Below, the mean nearest-neighbour distance and density are listed for 15 crystals of space group Pmn2_1. These values were obtained from calculations with PET-OMat-S in UPET 0.3.1. The mean atomic mass is not a result of the calculations but follows directly from the formula.

| crystal | mean nearest-neighbour distance (Å) | mean atomic mass (u) | density (g/cm³) |
|---|---|---|---|
| CdHgS2 | 2.5779 | 94.3 | 5.9 |
| BaSrF4 | 2.5337 | 50.2 | 4.8 |
| Li3VO4 | 1.8328 | 17.0 | 2.6 |
| Ga4CuAu | 2.6247 | 89.9 | 8.6 |
| GaInAsP | 2.4563 | 72.6 | 4.8 |
| AlCu2Sb | 2.5394 | 69.0 | 6.8 |
| AlNiPtAs | 2.4608 | 88.9 | 9.7 |
| AlSbAs2 | 2.5289 | 74.6 | 4.2 |
| TaIrSi2 | 2.5527 | 107.3 | 12.3 |
| Cs2InAuCl6 | 2.6965 | 79.0 | 3.9 |
| Ga2AsN | 2.0952 | 57.1 | 5.6 |
| TiGeO4 | 1.9244 | 30.7 | 5.0 |
| SnSiO4 | 1.8742 | 35.1 | 5.7 |
| PtIrGe2 | 2.5013 | 133.1 | 13.5 |
| CuAg2Sb | 2.8582 | 100.3 | 9.1 |

Of all crystals listed, CuAg2Sb has the largest mean nearest-neighbour distance, at 2.8582 Å, and Li3VO4 the smallest, at 1.8328 Å. Where the mean atomic mass is higher, the mean nearest-neighbour distance is mostly larger too. An exception is seen with PtIrGe2 and Cs2InAuCl6: PtIrGe2 has the higher mean atomic mass (133.1 u against 79.0 u), yet its mean nearest-neighbour distance (2.5013 Å) is smaller than that of Cs2InAuCl6 (2.6965 Å).